Maximum atomic spin moment and maximum gap near the Fermi level of point defects in crystals that contain chlorine

Here we look at 12 point defects in crystals that contain chlorine. Their maximum atomic spin moment and maximum gap near the Fermi level were calculated with PBE, using SIESTA, and are given in the table. The geometries were relaxed first, using PBEsol, and then kept fixed for these calculations.

| crystal | crystal structure | defect | max. spin moment of an atom (μB) | max. gap near the Fermi level (eV) |
|---|---|---|---|---|
| Na2MnCl4 | Pbam | Mn vacancy, cell of 27 atoms | 4.4 | 0.56 |
| CrH12IN4Cl2 | C2/m | Se-doped, cell of 40 atoms | 2.8 | 1.25 |
| KZn2BCl2O3 | R32 | S-doped, cell of 36 atoms | 0.8 | 3.39 |
| K2PtCl6 | Fm-3m | Cl vacancy, cell of 35 atoms | 0.5 | 0.56 |
| LiCl | rock salt | Pb-doped, cell of 32 atoms | 0.5 | 4.33 |
| BaCSNCl | P2_1/m | 25% As | 0.5 | 1.31 |
| PbClF | Pmmn | Se-doped, −2% biaxial strain in the (100) plane, cell of 24 atoms | 0.4 | 2.30 |
| Ag5PS4Cl2 | Amm2 | Br-doped, cell of 36 atoms | 0.3 | 0.70 |
| BaClF | P4/nmm | Cl vacancy, cell of 23 atoms | 0.2 | 4.69 |
| Cs2NaCl3 | P-3m1 | Na vacancy, cell of 23 atoms | 0.1 | 5.01 |
| NaCl | rock salt | Cl vacancy, cell of 31 atoms | 0.1 | 3.99 |
| CsCl | CsCl type | Cl vacancy, cell of 31 atoms | 0.1 | 4.79 |

In general, the maximum atomic spin moment goes down as the maximum gap near the Fermi level goes up, although not in every case. One case that goes against this is S-doped KZn2BCl2O3 compared with Br-doped Ag5PS4Cl2. With a maximum gap near the Fermi level of 3.39 eV against 0.70 eV, S-doped KZn2BCl2O3 has the larger maximum gap near the Fermi level, but its maximum atomic spin moment of 0.8 μB is larger than the 0.3 μB of Br-doped Ag5PS4Cl2.